# Table of density, mean nearest-neighbour distance and formation energy: crystals that contain arsenic

Below are density, mean nearest-neighbour distance and formation energy for 7 crystals that contain arsenic. The values come from PET-MAD-S 1.6 calculations run in UPET 0.3.1. Mean atomic mass is a property of the formula, not a result of these runs.

<table>
<tr><th>crystal</th><th>structure</th><th>density (g/cm³)</th><th>mean atomic mass (u)</th><th>mean nearest-neighbour distance (Å)</th><th>formation energy (eV/atom)</th></tr>
<tr><td>Ca2AsF</td><td>R-3m</td><td>3.3</td><td>44</td><td>2.790</td><td>-2.2109</td></tr>
<tr><td>Al4SbAsP2</td><td>Pmm2</td><td>3.3</td><td>46</td><td>2.441</td><td>-0.5364</td></tr>
<tr><td>B2SbAs</td><td>P-4m2</td><td>5.7</td><td>55</td><td>2.146</td><td>0.1526</td></tr>
<tr><td>AlIn3AsP3</td><td>R3m</td><td>4.5</td><td>67</td><td>2.464</td><td>-0.4447</td></tr>
<tr><td>Cd2BiAsS6</td><td>P-31m</td><td>4.6</td><td>70</td><td>2.508</td><td>-0.3104</td></tr>
<tr><td>CdAs</td><td>wurtzite</td><td>5.8</td><td>94</td><td>2.587</td><td>0.1298</td></tr>
<tr><td>AlIn2Sb2As</td><td>Imm2</td><td>5.2</td><td>96</td><td>2.617</td><td>-0.2898</td></tr>
</table>

Of all entries, B2SbAs shows the highest formation energy (0.1526 eV/atom) and Ca2AsF the lowest (-2.2109 eV/atom). Formation energy and density tend to rise together. A higher formation energy usually comes with a higher density. The tendency does not always hold. For B2SbAs, the formation energy is higher than for CdAs (0.1526 eV/atom against 0.1298 eV/atom), and still its density is lower (5.7 g/cm³ against 5.8 g/cm³).